# Electron affinity, minimum direct gap and mean nearest-neighbour distance of films that contain barium

Each of the 8 films that contain barium in the table was calculated with r2SCAN in the unnamed code, and the columns give the electron affinity, minimum direct gap and mean nearest-neighbour distance that came out.

| crystal | crystal structure | film | electron affinity (eV) | minimum direct gap (eV) | mean nearest-neighbour distance (Å) |
|---|---|---|---|---|---|
| Ba3Lu2O6(101) | I4/mmm | 4.2 Å | 1.2 | 3.10 | 2.23 |
| Ba3P4(010) | Fdd2 | 4.6 Å | 1.6 | 1.34 | 2.63 |
| BaSr2MgO4(11-20) | – | 8 Å, Mg at the surface | 1.8 | 2.18 | 2.19 |
| BaNaP(10-10) | P-62m | 6.8 Å | 1.8 | 0.83 | 3.00 |
| BaCl2(10-10) | P-62m | 6.9 Å | 1.8 | 5.86 | 3.02 |
| BaMo3Te3(0001) | P6_3/m | 4.6 Å | 3.7 | 1.15 | 2.74 |
| Ba2SnPbO6(100) | I4/m | 5.9 Å | 3.9 | 1.62 | 2.14 |
| BaTiAg2S4(010) | I222 | 3.5 Å | 4.0 | 2.14 | 2.43 |

Knowing the minimum direct gap of a crystal in this table tells you little about its electron affinity. A similar minimum direct gap does not mean a similar electron affinity. BaSr2MgO4(11-20) and BaTiAg2S4(010) have 2.18 eV and 2.14 eV for the minimum direct gap, but 1.8 eV and 4.0 eV for the electron affinity.